**Table of volume per atom, effective electron mass and density for crystals that contain tin**

For 6 crystals that contain tin, we calculated the volume per atom, effective electron mass and density with r2SCAN-L, using VASP, and gathered the results in the table. The mean atomic mass is not a calculated result. It follows directly from each crystal's formula.

```
crystal    structure  mean atomic mass (u)  volume per atom (Å³)  electron mass (mₑ)  density (g/cm³)
HfZn2SnO6         R3                  52.4                  11.6                 0.3             7.50
Si3SnO8           P3                  27.6                  17.3                 0.8             2.65
Mg2GeSnO6       C2/m                  33.6                  10.1                 0.3             5.55
SiSn3O8           P3                  42.7                  21.4                 0.5             3.32
SiGeSn2O8      I-4m2                  38.8                  11.1                 0.2             5.80
SnSiO4          P6_3                  35.1                  18.9                 0.6             3.08
```

- No crystal in the table exceeds the volume per atom of SiSn3O8, at 21.4 Å³, and none falls below that of Mg2GeSnO6, at 10.1 Å³.
- The effective electron mass generally follows the volume per atom. Crystals with a larger volume per atom mostly show a larger effective electron mass, even if not all of them do.
- Not every crystal fits. SiSn3O8 has a volume per atom of 21.4 Å³ and Si3SnO8 one of 17.3 Å³, so the volume per atom of SiSn3O8 is larger. Yet the effective electron mass of SiSn3O8 is smaller: 0.5 mₑ against 0.8 mₑ.

Calculations like these cannot tell us whether all of these crystals can actually be made, and some of them exist only on paper.